Calculated minimum direct gap and effective electron mass for crystals that contain lead

Below you'll find minimum direct gap and effective electron mass for 7 crystals that contain lead. These are calculated values (r2SCAN, run in VASP). The structures themselves come from an earlier relaxation with r2SCAN+rVV10, not with the method used here.

```json
[
  {"crystal": "CdGePb2O4", "structure": "I4mm", "minimum direct gap (eV)": 0.840, "electron mass (mₑ)": 1.66},
  {"crystal": "Pb3SeO6", "structure": "Cmcm", "minimum direct gap (eV)": 2.414, "electron mass (mₑ)": 0.57},
  {"crystal": "Pb3TeO6", "structure": "Cmcm", "minimum direct gap (eV)": 1.407, "electron mass (mₑ)": 0.54},
  {"crystal": "TaPb2BiO6", "structure": "Pmm2", "minimum direct gap (eV)": 1.801, "electron mass (mₑ)": 0.54},
  {"crystal": "MgCdPb2O4", "structure": "I4mm", "minimum direct gap (eV)": 0.607, "electron mass (mₑ)": 0.38},
  {"crystal": "Ge3PbTe4", "structure": "Pm", "minimum direct gap (eV)": 0.761, "electron mass (mₑ)": 0.17},
  {"crystal": "Pb4Sb2Te2S5", "structure": "R-3m", "minimum direct gap (eV)": 0.466, "electron mass (mₑ)": 0.13}
]
```

Of all the crystals listed, CdGePb2O4 has the largest effective electron mass and Pb4Sb2Te2S5 the smallest effective electron mass: 1.66 mₑ and 0.13 mₑ, respectively. There is a general tendency for the effective electron mass to be larger where the minimum direct gap is larger, with some exceptions. A case that breaks the pattern is TaPb2BiO6. Its minimum direct gap is larger than that of CdGePb2O4 (1.801 eV vs. 0.840 eV), and still its effective electron mass is smaller, 0.54 mₑ against 1.66 mₑ for CdGePb2O4. Split the table by whether the crystals contain tellurium: the 3 that do average 0.28 mₑ in effective electron mass, the others 0.79 mₑ. One caveat: these calculations say nothing about whether every crystal here can be made, and some are purely hypothetical.